Listed below are 17 films with (100) faces with their work function and maximum atomic spin moment, as calculated with WC in SIESTA. The crystal structures had been relaxed beforehand with PBEsol.

| crystal | crystal structure | film | work function (eV) | max. spin moment of an atom (μB) |
|---|---|---|---|---|
| RbZrFeAs2(100) | I-4m2 | 8.4 Å | 3.1 | 2.64 |
| LaMnRuSi2(100) | I-4m2 | 4.1 Å | 3.3 | 3.45 |
| KMnCuS2(100) | I-4m2 | 5.8 Å | 3.6 | 4.00 |
| Mn2Fe2Co(100) | C2/m | 11.5 Å | 3.7 | 3.27 |
| Mn2As(100) | P4/nmm | 8.9 Å | 3.8 | 3.36 |
| MnFeNi(100) | I4mm | 3.6 Å | 3.9 | 3.84 |
| FeCoNi(100) | I4mm | 6.1 Å | 4.0 | 3.01 |
| MnGaNi2(100) | I4/mmm | 7.5 Å | 4.3 | 4.11 |
| FeCo2Ni(100) | I-4m2 | 7.0 Å | 4.4 | 2.98 |
| Co2C(100) | Pnnm | 10.8 Å | 4.4 | 0.92 |
| Fe3NiP2(100) | Pmn2_1 | 3.5 Å | 4.4 | 2.30 |
| HfVO4(100) | P-42_1m | 4.7 Å | 4.7 | 0.94 |
| CoCu4(100) | C2/m | 3.7 Å | 4.8 | 1.77 |
| TiVO4(100) | P-42_1m | 6.8 Å | 5.3 | 1.43 |
| V5Se2O8(100) | – | 11 Å, Se at the surface | 5.3 | 1.31 |
| VO2(100) | – | 11 Å, O at the surface | 5.7 | 1.25 |
| V5S2O8(100) | – | 11 Å, S at the surface | 5.8 | 1.26 |

A larger work function mostly went together with a smaller maximum atomic spin moment. Compared with RbZrFeAs2(100), MnGaNi2(100) had a larger work function, 4.3 eV against 3.1 eV, but a larger maximum atomic spin moment, 4.11 μB against 2.64 μB, contrary to the tendency. The 6 crystals that contain manganese had a mean maximum atomic spin moment of 3.67 μB, the others a mean of 1.80 μB. The maximum atomic spin moment ranged from 0.92 μB for Co2C(100) to 4.11 μB for MnGaNi2(100).